**Computed formation energy, mean nearest-neighbour distance, density and band gap for a set of crystals of space group C2**

We calculated the formation energy, mean nearest-neighbour distance, density and band gap of 19 crystals of space group C2 with r2SCAN, using the unnamed plane-wave code, and the results are collected in the following table.

| crystal | formation energy (eV/atom) | mean nearest-neighbour distance (Å) | density (g/cm³) | band gap (eV) |
|---|---|---|---|---|
| Au5Sn | -0.013 | 2.91 | 16.607 | 0.0 |
| ZrTiSi2Ge2 | -0.449 | 2.64 | 5.821 | 0.0 |
| Cu4AgSn | 0.088 | 2.61 | 9.396 | 0.0 |
| AlGa2In3Sb4P2 | -0.273 | 2.58 | 5.102 | 0.3 |
| NiCu4Sn | 0.041 | 2.56 | 9.299 | 0.0 |
| Ga4Co6GeSn3 | -0.022 | 2.46 | 8.708 | 0.0 |
| In2Au2SeS3 | -0.455 | 2.40 | 6.494 | 1.7 |
| InCuSeS | -0.538 | 2.40 | 5.236 | 0.0 |
| In2Cu2Se3S | -0.582 | 2.40 | 5.484 | 0.1 |
| Y2Sc3AlN6 | -1.854 | 2.17 | 4.837 | 0.9 |
| Sc4AlGaN6 | -1.656 | 2.15 | 4.722 | 1.1 |
| Nb2Ag2N3F3 | -1.424 | 2.05 | 6.395 | 1.5 |
| YTiTa2O8 | -3.278 | 1.95 | 7.613 | 0.7 |
| NaLi3Nb4O12 | -2.741 | 1.94 | 4.163 | 4.4 |
| LuYSi2O7 | -3.502 | 1.74 | 5.106 | 5.4 |
| SiGeSn2O8 | -1.903 | 1.73 | 4.034 | 3.4 |
| Li4ZrCO6 | -2.347 | 1.69 | 2.880 | 5.0 |
| TiSi2GeO8 | -2.721 | 1.65 | 2.666 | 5.0 |
| SiC3O8 | -1.407 | 1.39 | 3.092 | 7.5 |

Crystals with a larger mean nearest-neighbour distance tend to have a higher density as well. Not all crystals follow this pattern. The mean nearest-neighbour distance is larger for AlGa2In3Sb4P2 (2.58 Å) than for YTiTa2O8 (1.95 Å), whereas the density of AlGa2In3Sb4P2 (5.102 g/cm³) is lower than that of YTiTa2O8 (7.613 g/cm³). The trend is also broken by ZrTiSi2Ge2 relative to Ga4Co6GeSn3: despite a larger mean nearest-neighbour distance (2.64 Å versus 2.46 Å), ZrTiSi2Ge2 shows a density of 5.821 g/cm³, which is lower than the 8.708 g/cm³ of Ga4Co6GeSn3. The density is highest for Au5Sn (16.607 g/cm³) and lowest for TiSi2GeO8 (2.666 g/cm³). For the 5 crystals that contain tin, the mean density amounts to 9.609 g/cm³. The remaining crystals average 4.972 g/cm³.